Ionisation energy and band gap of films that contain sulfur

The table below lists the ionisation energy and band gap of 15 films that contain sulfur, all calculated with HSE06@PBE in GPAW 26.7.0. The crystal structures were relaxed beforehand with PBEsol, a different method from the one used for these values.

| crystal | crystal structure | film | ionisation energy (eV) | band gap (eV) |
|---|---|---|---|---|
| SrSO3(010) | P2_1/m | 7.9 Å | 6.72 | 5.3 |
| Na2PS3(110) | C2/m | 16.7 Å | 5.71 | 3.9 |
| CaCdS2O8(010) | Amm2 | 10.4 Å | 8.91 | 5.6 |
| GaInS3(10-10) | R32 | 7.4 Å | 6.99 | 2.4 |
| KCSN(010) | Pbcm | 9.9 Å | 6.66 | 5.3 |
| Hf2SO3(001) | – | 10 Å, S at the surface | 7.56 | 4.0 |
| Zn2TeS(11-20) | R3m | 4.0 Å | 6.36 | 3.6 |
| Na2S(001) | Pnma | 12.5 Å | 4.66 | 2.9 |
| CaZrS3(010) | Pnma | 3.7 Å | 6.86 | 3.4 |
| Pb3C3S2O7(010) | – | 8 Å, S at the surface | 6.29 | 3.3 |
| Ge3Te2S(010) | Cm | 6.1 Å | 4.88 | 0.8 |
| Pb6TeSe2S3(100) | C2/m | 19.2 Å | 4.58 | 0.6 |
| SnS(110) | Pnma | 7.5 Å | 5.52 | 1.6 |
| AgBi2S3Br(010) | P2_1/m | 4.0 Å | 6.04 | 2.4 |
| BaSeS(010) | Cc | 7.2 Å | 4.35 | 2.1 |

Sorted from the largest band gap to the smallest band gap, the list starts with CaCdS2O8(010) at 5.6 eV and ends with Pb6TeSe2S3(100) at 0.6 eV. The ionisation energy and the band gap broadly move together here. Where the ionisation energy is higher, the band gap is mostly larger too. An example that breaks the trend is GaInS3(10-10), which has a higher ionisation energy than Na2PS3(110) (6.99 eV and 5.71 eV) but a band gap that is smaller (2.4 eV and 3.9 eV). With nearly equal ionisation energy (4.66 eV and 4.58 eV), Na2S(001) and Pb6TeSe2S3(100) still end up with quite different values of the band gap, 2.9 eV and 0.6 eV. If we split the table into the 4 crystals that contain oxygen and the rest, the mean band gap comes out at 4.5 eV and 2.6 eV respectively.